Calculated Fermi velocity and maximum zone-centre phonon frequency without LO shift for crystals that contain vanadium

This section reports calculated values of the Fermi velocity and maximum zone-centre phonon frequency without LO shift for 17 crystals that contain vanadium. All calculations were carried out in the unnamed plane-wave code at the r2SCAN level.

\begin{tabular}{lrr}
\hline
crystal & mean Fermi velocity (×10⁵ m/s) & max. phonon at Γ, no LO shift (cm⁻¹) \\
\hline
VRuSi (half-Heusler) & 2.394 & 282.6 \\
V2Ni (antifluorite) & 2.501 & 236.3 \\
VH (rock salt) & 2.874 & 1060.0 \\
VWCN (P3m1) & 2.953 & 726.2 \\
ZrVSi2 (P4/mmm) & 3.181 & 444.4 \\
HfVSiC (P4/mmm) & 3.212 & 533.7 \\
TiVCN (P3m1) & 3.373 & 745.1 \\
ScVN2 (R-3m) & 3.452 & 660.4 \\
VNi2 (Immm) & 3.621 & 279.6 \\
VZn3 (Cu3Au type) & 3.897 & 277.5 \\
TiVSi2 (Pmmm) & 3.976 & 443.4 \\
V2CN (P-6m2) & 4.199 & 699.2 \\
TiVC2 (R-3m) & 4.268 & 751.5 \\
VPt2 (Immm) & 4.943 & 230.4 \\
VW3 (Cmmm) & 6.089 & 273.4 \\
ZrVB2 (P4/mmm) & 6.607 & 715.0 \\
VMo3 (Immm) & 6.881 & 288.5 \\
\hline
\end{tabular}

The crystals VMo3 and VRuSi mark the two ends of the range in Fermi velocity, with 6.881 ×10⁵ m/s and 2.394 ×10⁵ m/s, respectively. Comparing the columns for maximum zone-centre phonon frequency without LO shift and Fermi velocity reveals no consistent trend. The crystals VWCN and ZrVB2 have nearly the same maximum zone-centre phonon frequency without LO shift (726.2 cm⁻¹ and 715.0 cm⁻¹) but clearly different values of Fermi velocity (2.953 ×10⁵ m/s and 6.607 ×10⁵ m/s).